**Density of states near the Fermi level and change in volume per atom for a set of point defects in crystals that contain palladium**

The density of states near the Fermi level and change in volume per atom listed here for 16 point defects in crystals that contain palladium are calculated values (HSE06, the unnamed code).

```json
[
  {"crystal": "V3Pd", "crystal structure": "Pm-3n", "defect": "8.33% Mo", "DOS within 0.4 eV of the Fermi level (states/eV per atom)": 0.82, "change in volume (%)": 1.3},
  {"crystal": "TiPd3", "crystal structure": "P6_3/mmc", "defect": "8.33% Au", "DOS within 0.4 eV of the Fermi level (states/eV per atom)": 0.38, "change in volume (%)": 1.3},
  {"crystal": "Mg2Pd3Si", "crystal structure": "R-3m", "defect": "Al-doped, cell of 24 atoms", "DOS within 0.4 eV of the Fermi level (states/eV per atom)": 0.22, "change in volume (%)": 0.8},
  {"crystal": "In3Pd2", "crystal structure": "P-3m1", "defect": "3.7% Pb", "DOS within 0.4 eV of the Fermi level (states/eV per atom)": 0.23, "change in volume (%)": 0.7},
  {"crystal": "Cu3Pd", "crystal structure": "Cu3Au type", "defect": "Ag-doped, cell of 32 atoms", "DOS within 0.4 eV of the Fermi level (states/eV per atom)": 0.21, "change in volume (%)": 0.6},
  {"crystal": "TaPd3", "crystal structure": "I4/mmm", "defect": "Au-doped, cell of 36 atoms", "DOS within 0.4 eV of the Fermi level (states/eV per atom)": 0.28, "change in volume (%)": 0.4},
  {"crystal": "Pd5GeSn", "crystal structure": "P4/mmm", "defect": "Cd-doped, cell of 28 atoms", "DOS within 0.4 eV of the Fermi level (states/eV per atom)": 0.18, "change in volume (%)": 0.1},
  {"crystal": "NiCuPd4Sn2", "crystal structure": "Pmmm", "defect": "6.25% Pt", "DOS within 0.4 eV of the Fermi level (states/eV per atom)": 0.30, "change in volume (%)": 0.0},
  {"crystal": "AlPd", "crystal structure": "P2_13", "defect": "Pt-doped, cell of 32 atoms", "DOS within 0.4 eV of the Fermi level (states/eV per atom)": 0.23, "change in volume (%)": 0.0},
  {"crystal": "In7Pd3", "crystal structure": "Im-3m", "defect": "Pt-doped, cell of 40 atoms", "DOS within 0.4 eV of the Fermi level (states/eV per atom)": 0.19, "change in volume (%)": 0.0},
  {"crystal": "Pd9Sn2Bi", "crystal structure": "P4/mmm", "defect": "12.5% Cd", "DOS within 0.4 eV of the Fermi level (states/eV per atom)": 0.19, "change in volume (%)": -0.1},
  {"crystal": "Pd", "crystal structure": "fcc", "defect": "3.7% Re", "DOS within 0.4 eV of the Fermi level (states/eV per atom)": 1.08, "change in volume (%)": -0.5},
  {"crystal": "MgPd2Pt5", "crystal structure": "I4/mmm", "defect": "Ni-doped, cell of 32 atoms", "DOS within 0.4 eV of the Fermi level (states/eV per atom)": 0.70, "change in volume (%)": -0.8},
  {"crystal": "PdTe", "crystal structure": "NiAs type", "defect": "Se-doped, cell of 32 atoms", "DOS within 0.4 eV of the Fermi level (states/eV per atom)": 0.40, "change in volume (%)": -0.9},
  {"crystal": "ScPd6Sb", "crystal structure": "P4/mmm", "defect": "Ga-doped, cell of 32 atoms", "DOS within 0.4 eV of the Fermi level (states/eV per atom)": 0.26, "change in volume (%)": -1.0},
  {"crystal": "Pd5SnP", "crystal structure": "P4/mmm", "defect": "Ge-doped, cell of 28 atoms", "DOS within 0.4 eV of the Fermi level (states/eV per atom)": 0.32, "change in volume (%)": -1.0}
]
```

No pattern connecting density of states near the Fermi level and change in volume per atom emerges from this table. Pd with 3.7% Re has the highest density of states near the Fermi level in the table (1.08 states/eV per atom), and Cd-doped Pd5GeSn has the lowest density of states near the Fermi level (0.18 states/eV per atom).